### Table of maximum gap near the Fermi level, change in volume per atom and maximum atomic spin moment for bismuth-doped crystals

Below are 7 bismuth-doped crystals with their maximum gap near the Fermi level, change in volume per atom and maximum atomic spin moment. The values come from r2SCAN calculations run in the unnamed plane-wave code.

```
crystal    crystal structure                      defect  max. gap near the Fermi level (eV)  change in volume (%)  max. spin moment of an atom (μB)
ZrSiO4              I4_1/amd  Bi-doped, cell of 48 atoms                                2.62                 3.731                             0.174
SiO2                   I-42d  Bi-doped, cell of 48 atoms                                4.16                 2.889                             0.171
CaSnO3                   R-3  Bi-doped, cell of 40 atoms                                1.68                 1.601                             0.166
Zn3Al2Se6                 R3  Bi-doped, cell of 44 atoms                                1.63                 1.584                             0.222
MgGeP2                 I-42d  Bi-doped, cell of 40 atoms                                0.56                 1.538                             0.175
Rb2SnCl6               Fm-3m  Bi-doped, cell of 36 atoms                                2.26                 1.471                             0.134
Ag3SeNO3                 R3c  Bi-doped, cell of 32 atoms                                0.53                 1.391                             0.134
```

The maximum gap near the Fermi level mostly follows the change in volume per atom. A larger change in volume per atom usually comes with a larger maximum gap near the Fermi level. Not every crystal fits. Bi-doped Zn3Al2Se6 has the larger change in volume per atom (1.584 %, against 1.471 % for Bi-doped Rb2SnCl6) but the smaller maximum gap near the Fermi level (1.63 eV, against 2.26 eV). The maximum gap near the Fermi level ranges from 0.53 eV for Bi-doped Ag3SeNO3 to 4.16 eV for Bi-doped SiO2.